# Table of density and effective hole mass for crystals of space group Pmn2_1

Each row of the table is one of 13 crystals of space group Pmn2_1. The columns give the density and effective hole mass. All entries were obtained with r2SCAN in VASP 6.6.1.

| crystal | density (g/cm³) | hole mass (mₑ) |
|---|---|---|
| FeTeSe | 7.733 | 0.53 |
| LaLu2AlO6 | 7.682 | 1.47 |
| Zn3WN4 | 7.391 | 1.35 |
| Bi2Se2IBr | 6.492 | 1.03 |
| Cu2HgSiTe4 | 6.416 | 0.20 |
| GaAgHg2S4 | 6.171 | 0.27 |
| Bi2Se2ICl | 6.067 | 1.72 |
| Zn3MoN4 | 5.950 | 1.49 |
| Mg2ZnCdHg2Te6 | 5.727 | 0.23 |
| InBAsP | 5.072 | 0.20 |
| CdAg2SnS4 | 4.856 | 0.40 |
| MgCu2SiSe4 | 4.685 | 0.53 |
| Mg2GaAgSe2S2 | 3.914 | 1.00 |

No crystal in the table exceeds the density of FeTeSe, which is 7.733 g/cm³. None falls below that of Mg2GaAgSe2S2, which is 3.914 g/cm³. The effective hole mass and the density show no clear relation in this table. Split the table into the 3 crystals that contain magnesium and the others. The mean density is 4.775 g/cm³ in the first group. It is 6.383 g/cm³ in the second.